## The change in volume per atom, distance to the site's neighbours and substitution energy of point defects in crystals that contain arsenic from calculation

Using the unnamed code and PBEsol, we determined the change in volume per atom, distance to the site's neighbours and substitution energy of 21 point defects in crystals that contain arsenic. The table summarizes these results.

```
crystal       crystal structure                      defect  change in volume (%)  mean distance to neighbours (Å)  substitution energy (eV)
Sc3B5As8                     Pm   C-doped, cell of 32 atoms                -1.586                             1.57                      2.03
AlGa7As8                     Pm   N-doped, cell of 32 atoms                -4.030                             2.04                      0.78
Cu3AsSe4                  I-42m   S-doped, cell of 32 atoms                -0.982                             2.26                     -0.21
NiPtAs4                  P2_1/c   P-doped, cell of 24 atoms                -0.815                             2.37                     -0.10
InAs                zinc blende  Pt-doped, cell of 32 atoms                -1.321                             2.42                      1.43
BeSnAs2                   I-42d  Al-doped, cell of 32 atoms                -1.537                             2.47                     -0.23
OsAs2                      Pnnm  Ge-doped, cell of 24 atoms                 0.243                             2.50                      0.86
CdGeAs2                   I-42d  Ag-doped, cell of 40 atoms                -0.647                             2.53                      0.85
TaAs                     I4_1md   V-doped, cell of 36 atoms                -0.735                             2.54                      0.33
ZnIn2SnAs4                I-42m  Ge-doped, cell of 32 atoms                 0.005                             2.57                      0.97
GaAs                       Pa-3  Se-doped, cell of 32 atoms                 1.051                             2.58                     -0.01
In8As5N3                  I-4m2  Si-doped, cell of 32 atoms                -0.264                             2.58                      1.21
Ga3SbAs2                   P3m1  Sn-doped, cell of 24 atoms                -0.220                             2.59                      0.51
MnCrAs                   P4/nmm   V-doped, cell of 24 atoms                -0.053                             2.60                     -0.47
Al2In5Sb3As4                R3m  Ga-doped, cell of 42 atoms                 0.050                             2.62                      0.21
Cs4CdAsP                    R3m  Bi-doped, cell of 28 atoms                -0.312                             2.64                      0.57
Zn2Sn2SbAs3                  C2  Cd-doped, cell of 32 atoms                 1.405                             2.64                      0.28
ZnGeAs2                   I-42d  Bi-doped, cell of 32 atoms                 2.784                             2.74                      1.22
In6As5P                    P3m1  Sb-doped, cell of 48 atoms                 0.913                             2.76                      0.43
As                         R-3m  Te-doped, cell of 32 atoms                 1.635                             2.80                      0.59
In7Sb2As5                  C2/m  Sn-doped, cell of 28 atoms                 0.029                             3.00                      0.10
```

The change in volume per atom tended to rise with the distance to the site's neighbours. The comparison of Bi-doped Cs4CdAsP with Ge-doped OsAs2 ran counter to this: a distance to the site's neighbours of 2.64 Å against 2.50 Å came with a change in volume per atom of -0.312 % against 0.243 %, so the change in volume per atom of Bi-doped Cs4CdAsP was smaller.

A second deviation was observed for Sn-doped In7Sb2As5, whose distance to the site's neighbours of 3.00 Å exceeded the 2.64 Å of Cd-doped Zn2Sn2SbAs3, and whose change in volume per atom of 0.029 % was nonetheless smaller than that of Cd-doped Zn2Sn2SbAs3 (1.405 %). The calculations placed Bi-doped ZnGeAs2 at the top of the range in change in volume per atom, with 2.784 %, and N-doped AlGa7As8 at the bottom, with -4.030 %.